Distance to the site's neighbours and change in volume per atom for a set of point defects in crystals that contain silicon

The distance to the site's neighbours and change in volume per atom of 10 point defects in crystals that contain silicon were calculated with GPAW 26.7.0 at the PBE level and are collected in the table.

| crystal | crystal structure | defect | mean distance to neighbours (Å) | change in volume (%) |
|---|---|---|---|---|
| SiC7 | P-43m | Ge-doped, cell of 32 atoms | 1.9452 | 5.83 |
| ZnSiO3 | R32 | Sb-doped, cell of 40 atoms | 2.1166 | 4.02 |
| Pt4Si3Ge | Pm | 16.7% As | 2.7494 | 2.26 |
| PdRuSi2 | Pmn2_1 | 25% Zn | 2.5928 | 1.75 |
| SiSnC2 | P3m1 | Pb-doped, cell of 36 atoms | 2.2135 | 0.79 |
| SiSn2C | P3m1 | 25% N | 2.3355 | 0.67 |
| NbSi2 | P6_222 | 5.56% As | 2.8954 | 0.57 |
| Si5Ge3C2 | C2 | P-doped, cell of 30 atoms | 1.8990 | -1.51 |
| SiGe6 | R3m | B-doped, cell of 42 atoms | 2.1760 | -2.47 |
| Si3Ge4Sn | Cm | 25% C | 2.1295 | -14.82 |

Across these crystals, the distance to the site's neighbours shows no clear trend with the change in volume per atom.